## Densities of states near the Fermi level of crystals of three elements

Using PBE as implemented in FLEUR MaX-R8.1, the densities of states near the Fermi level of 9 crystals of three elements were calculated. The results are shown below. All structures used here had first been relaxed with PBEsol. The mean atomic mass is taken from the formula of each crystal, not from the calculations.

```
crystal                    DOS within 0.2 eV of the Fermi level (states/eV per atom)  mean atomic mass (u)
Al3CoNi2 (P4/mmm)                                                              0.476                 42.88
Hf2MoN3 (P-3m1)                                                                0.444                 82.49
Zr3TiN4 (P4/mmm)                                                               0.362                 47.20
Ti2GaC (P6_3/mmc)                                                              0.331                 44.37
Zr2HfN3 (Immm)                                                                 0.318                 67.16
YAl2Ge2 (P-3m1)                                                                0.307                 57.63
InBSb2 (P3m1)                                                                  0.254                 92.29
CaNiH3 (cubic perovskite)                                                      0.173                 20.36
BeAgSb (P6_3mc)                                                                0.102                 79.55
```

Among these crystals, Al3CoNi2 has the highest density of states near the Fermi level, at 0.476 states/eV per atom, and BeAgSb the lowest, at 0.102 states/eV per atom. For the crystals listed, the mean atomic mass and the density of states near the Fermi level appear to be unrelated in any clear way.